We start from 6 point defects in crystals that contain zirconium. For each of them the table gives the defect formation energy and outward shift of the neighbours, calculated at the PBEsol level with the unnamed code.

```
crystal    crystal structure                                      defect  defect formation energy (eV)  mean outward shift of neighbours (Å)
Zr3HfS8                   P1  Zr vacancy (site 1 of 3), cell of 23 atoms                         7.234                                  0.19
Zr3Ti4N7                C2/m   N vacancy (site 4 of 4), cell of 41 atoms                         3.114                                  0.05
ZrPdAs                 P-62m         Pd-on-Zr antisite, cell of 27 atoms                         1.382                                  0.00
ZrO2                I4_1/amd                 O vacancy, cell of 29 atoms                         1.246                                  0.00
Zr5S8                   R-3m   S vacancy (3-fold site), cell of 25 atoms                         1.008                                  0.03
Zr2HfTiN4               P2/m         Ti-on-Hf antisite, cell of 32 atoms                         0.143                                 -0.03
```

In most cases, the crystal with the larger outward shift of the neighbours also has the higher defect formation energy. The S vacancy in Zr5S8 and the Pd-on-Zr antisite in ZrPdAs go against this. The outward shift of the neighbours is larger for the S vacancy in Zr5S8 (0.03 Å) than for the Pd-on-Zr antisite in ZrPdAs (0.00 Å), whereas the defect formation energy of the S vacancy in Zr5S8, 1.008 eV, is lower than that of the Pd-on-Zr antisite in ZrPdAs, 1.382 eV.